All the values in the table below come from calculations, not measurements: r2SCAN in the unnamed code was used to work out the band gap, formation energy, mean nearest-neighbour distance and density of 10 crystals of space group P3m1.

| crystal | band gap (eV) | formation energy (eV/atom) | mean nearest-neighbour distance (Å) | density (g/cm³) |
|---|---|---|---|---|
| InAu2SnSb | 0.0 | -0.069 | 2.8105 | 10.172 |
| Ni2CuSn | 0.0 | -0.065 | 2.5354 | 9.578 |
| Zr3Ta2MoC6 | 0.0 | -0.790 | 2.2587 | 9.374 |
| RuMoSiC | 0.0 | 0.029 | 2.2350 | 8.151 |
| MgCd7O8 | 0.3 | -1.364 | 2.1483 | 6.180 |
| RuMoN2 | 0.0 | 0.063 | 2.0799 | 9.180 |
| Al4GaIn7N12 | 0.8 | -0.537 | 1.9963 | 5.922 |
| Al3Ga5N8 | 3.0 | -1.014 | 1.9137 | 5.104 |
| ScAlBN3 | 3.1 | -1.082 | 1.7618 | 3.384 |
| SiC2 | 1.6 | 0.209 | 1.7196 | 3.244 |

The 3 crystals that contain aluminium have a mean band gap of 2.3 eV, while the rest have a mean of 0.3 eV. The band gap and the density tend to move in opposite directions in this table, although not without exception. Not every pair follows this. The density of Al3Ga5N8 (5.104 g/cm³) is higher than that of SiC2 (3.244 g/cm³), even though Al3Ga5N8 has a larger band gap, 3.0 eV against 1.6 eV.